### Computed values for films with (110) faces: density of states near the Fermi level and maximum atomic spin moment

This table lists the density of states near the Fermi level and maximum atomic spin moment of 8 films with (110) faces. All values were calculated with LDA (VWN) in FLEUR MaX-R8.1. The structures used here were not relaxed with the same method. They had been relaxed with PBE first.

| crystal | crystal structure | film | DOS within 0.2 eV of the Fermi level (states/eV per atom) | max. spin moment of an atom (μB) |
|---|---|---|---|---|
| Fe2NiRu(110) | P4/mmm | 6.3 Å | 1.864 | 2.8 |
| NiPt(110) | P4/mmm | 9.6 Å | 1.770 | 0.8 |
| FeRu(110) | CsCl type | 10.5 Å | 1.503 | 2.8 |
| MnFeNi2(110) | Pmmm | 8.3 Å | 0.882 | 3.6 |
| FeCo(110) | CsCl type | 12.1 Å | 0.748 | 2.8 |
| MnBiSb3(110) | – | 8 Å, Bi at the surface | 0.660 | 3.5 |
| MnSb4(110) | – | 8 Å, Sb at the surface | 0.595 | 3.3 |
| MnAlAu2(110) | Heusler | 4.5 Å | 0.530 | 4.1 |

Start with the extremes. MnAlAu2(110) has the largest maximum atomic spin moment in the table, at 4.1 μB. NiPt(110) has the smallest, at 0.8 μB. Now compare maximum atomic spin moment and density of states near the Fermi level. Crystals with a larger maximum atomic spin moment mostly have a lower density of states near the Fermi level. This is a tendency, not a strict rule. The trend does not hold for every pair. Compare MnFeNi2(110) with MnSb4(110). The maximum atomic spin moment of MnFeNi2(110) is 3.6 μB, that of MnSb4(110) is 3.3 μB. But the density of states near the Fermi level of MnFeNi2(110) is higher, at 0.882 states/eV per atom against 0.595 states/eV per atom.